# Shortest interatomic distance and density calculated for crystals that contain chromium

Using the unnamed code, the shortest interatomic distance and density were calculated at the PBEsol level for 14 crystals that contain chromium, and the values are summarised in the following table.

```
crystal            shortest distance (Å)  density (g/cm³)
CrSe (CsCl type)                   2.781              6.6
Cr2CuTe4 (spinel)                  2.510              6.8
CrAgSe2 (R3m)                      2.489              6.5
CrGe (rock salt)                   2.467              6.9
Cr2As (P4/nmm)                     2.402              7.8
CrAgS2 (R3m)                       2.354              5.3
Cr2C (P4/nmm)                      2.032              7.2
CrN (Pmmn)                         2.019              6.6
Cr2GeC (P6_3/mmc)                  1.959              7.2
AlCr2C (P6_3/mmc)                  1.940              5.5
Cr3GeN (P-42_1m)                   1.903              7.5
Cr2N (P-31m)                       1.895              7.0
CrO2 (rutile)                      1.884              5.0
CrB4 (Immm)                        1.723              4.3
```

At 2.781 Å, the shortest interatomic distance of CrSe is the largest in the set. The smallest value, 1.723 Å, belongs to CrB4. For the crystals in the table, the density and the shortest interatomic distance appear to be unrelated. Averaged over the 3 crystals that contain nitrogen, the shortest interatomic distance is 1.939 Å. For the other crystals the mean is 2.231 Å. With densities of 6.9 g/cm³ and 7.0 g/cm³, CrGe and Cr2N are nearly matched, but the shortest interatomic distance of CrGe is 2.467 Å and that of Cr2N is 1.895 Å.